**Computed band gap on the k-point mesh and net spin moment per atom of crystals of space group Cm**

The band gap on the k-point mesh and net spin moment per atom shown here for 10 crystals of space group Cm come from r2SCAN calculations run in VASP. All calculations start from structures relaxed with PBE+U. Zero stands for any gap under 0.1 eV. No calculation is involved in the mean atomic mass, which is taken from the formula.

| crystal | gap on the k-point mesh (eV) | mean atomic mass (u) | net moment per atom (μB) |
|---|---|---|---|
| Mn2FeSO7 | 0.00 | 28.2 | 1.27 |
| ZnFe5O8 | 0.00 | 33.8 | 1.00 |
| LiHf2MnF11 | 4.20 | 41.9 | 0.33 |
| LiV2OF7 | 0.83 | 23.4 | 0.18 |
| NaV3Ni2O8 | 0.00 | 30.1 | 0.14 |
| Ta2NiPb3O9 | 2.06 | 79.1 | 0.13 |
| Ni5ReO8 | 0.25 | 43.4 | 0.07 |
| Cs5KFe2O5 | 1.76 | 68.9 | 0.00 |
| Co2Cu3Ag8O10 | 0.00 | 57.9 | 0.00 |
| BaFe2O4 | 2.44 | 44.7 | 0.00 |

Of the crystals in the table, 4 contain iron. Their mean net spin moment per atom is 0.57 μB, while the remaining ones average 0.14 μB. Where the net spin moment per atom is larger, the mean atomic mass tends to be lower. One exception is Ta2NiPb3O9: its net spin moment per atom is larger than that of BaFe2O4 (0.13 μB against 0.00 μB), yet its mean atomic mass is higher (79.1 u against 44.7 u). Calculations of this kind do not show whether all of these crystals can be made, and some of them exist only on paper.